## Gap between filled and empty levels and maximum atomic spin moment for point defects in crystals that contain selenium

For each of 9 point defects in crystals that contain selenium, the table gives gap between filled and empty levels and maximum atomic spin moment. These are PBEsol results obtained with GPAW 26.7.0.

| crystal | crystal structure | defect | gap between filled and empty levels (eV) | max. spin moment of an atom (μB) |
|---|---|---|---|---|
| Zn3Cd3SeS5 | P3m1 | Cd vacancy (site 1 of 3), cell of 35 atoms | 0.000 | 0.047 |
| Zn3CdSeS3 | R3m | Bi-doped, cell of 32 atoms | 0.000 | 0.187 |
| Na3SbSe4 | I-43m | P-doped, cell of 32 atoms | 0.000 | 0.226 |
| Cd2SeS | P3m1 | Cd vacancy (next to 1 S and 3 Se), cell of 31 atoms | 0.000 | 0.017 |
| Al2CdSe4 | I-4 | Bi-doped, cell of 35 atoms | 0.097 | 0.198 |
| VCu3Se4 | P-43m | Co-doped, cell of 32 atoms | 0.173 | 1.481 |
| CdSe | zinc blende | 12.5% Mn | 0.214 | 4.122 |
| LiGaSeS | Pmn2_1 | 12.5% As | 0.252 | 0.251 |
| MnZnSe2 | R3m | Se vacancy (next to 3 Mn and 1 Zn), cell of 27 atoms | 0.346 | 4.219 |

- Mean gap between filled and empty levels: 0.062 eV for the 5 crystals that contain cadmium, 0.193 eV for the rest.
- Maximum atomic spin moment and gap between filled and empty levels tend to rise together: where maximum atomic spin moment is larger, gap between filled and empty levels is mostly larger.
- Compare P-doped Na3SbSe4 and Bi-doped Al2CdSe4: maximum atomic spin moment 0.226 μB against 0.198 μB, gap between filled and empty levels 0.000 eV against 0.097 eV. Here the larger maximum atomic spin moment comes with a gap between filled and empty levels that is smaller.